## Volume per atom and elastic constant C12 across crystals with the half-Heusler structure

Below you'll find 6 crystals with the half-Heusler structure with their volume per atom and elastic constant C12. These are calculated values. The method was optB88-vdW, run in VASP 6.6.1.

```
crystal  volume per atom (Å³)  C12 (GPa)
TaNiSi                 15.188      143.1
TiPtSi                 17.125      135.4
NbNiSi                 15.213      134.4
HfPtSi                 18.940      131.4
ZrPtSi                 19.281      123.0
LiMgBi                 26.356       20.5
```

Volume per atom and elastic constant C12 mostly move in opposite directions. Where the volume per atom is larger, the elastic constant C12 is usually lower. Against this, TiPtSi has a larger volume per atom than NbNiSi (17.125 Å³ against 15.213 Å³). Its elastic constant C12, 135.4 GPa, is higher than that of NbNiSi, 134.4 GPa.

The largest volume per atom belongs to LiMgBi, with 26.356 Å³. The smallest belongs to TaNiSi, with 15.188 Å³. Only one element changes along TiPtSi 17.125 Å³, ZrPtSi 19.281 Å³, HfPtSi 18.940 Å³, going down a group. The volume per atom doesn't rise or fall all the way.